## Elastic constant C33, Debye temperature and elastic constant C13 across crystals of two elements

The table below covers 10 crystals of two elements and gives the elastic constant C33, Debye temperature and elastic constant C13 of each. optB88-vdW calculations in CP2K supply every value.

```
crystal  structure  C33 (GPa)  elastic Debye temperature (K)  C13 (GPa)
AuSi     NiAs type        187                            157         72
LiAu2    CdI2 type        132                            171         50
PdTe     NiAs type        129                            184         70
Hf2Pd       I4/mmm        158                            258        118
TaAs        I4_1md        232                            346        117
TaAs       WC type        341                            372        134
NbAs        I4_1md        210                            407        107
TaN      NiAs type        799                            551        143
GaN       wurtzite        354                            603         80
NbN      NiAs type        752                            691        156
```

The data show a tendency for the elastic constant C33 to follow the Debye temperature, so crystals with a higher Debye temperature mostly show a higher elastic constant C33. Compare PdTe with AuSi: PdTe has a higher Debye temperature (184 K against 157 K), and still its elastic constant C33 is lower (129 GPa against 187 GPa).